Below are 12 crystals that contain magnesium. Their volume per atom and density come from BLYP+D3(BJ) calculations run in VASP 6.6.1. Unlike the other columns, the mean atomic mass comes from the formula, not from the calculations.

```
crystal	structure	volume per atom (Å³)	density (g/cm³)	mean atomic mass (u)
MgZn2O3	P-3m1	9.7	5.8	34
MgSe	rock salt	19.5	4.4	52
Mg3Sb2	P-3m1	24.7	4.3	63
MgTe	wurtzite	32.2	3.9	76
Mg2ZnP2	P3m1	17.4	3.4	35
MgO	zinc blende	11.7	2.9	20
MgS	rock salt	16.8	2.8	28
MgSi	P4/mmm	16.3	2.7	26
MgB	CsCl type	11.2	2.6	18
SrMg3	Cu3Au type	27.7	2.4	40
MgS	zinc blende	21.8	2.2	28
MgS	wurtzite	21.8	2.1	28
```

The volume per atom is largest for MgTe (32.2 Å³) and smallest for MgZn2O3 (9.7 Å³). Crystals with a higher mean atomic mass mostly have a larger volume per atom as well, though not in every case. This does not hold for MgZn2O3 against MgSi. With 34 u its mean atomic mass is higher than the 26 u of MgSi, but its volume per atom is smaller: 9.7 Å³ compared with 16.3 Å³.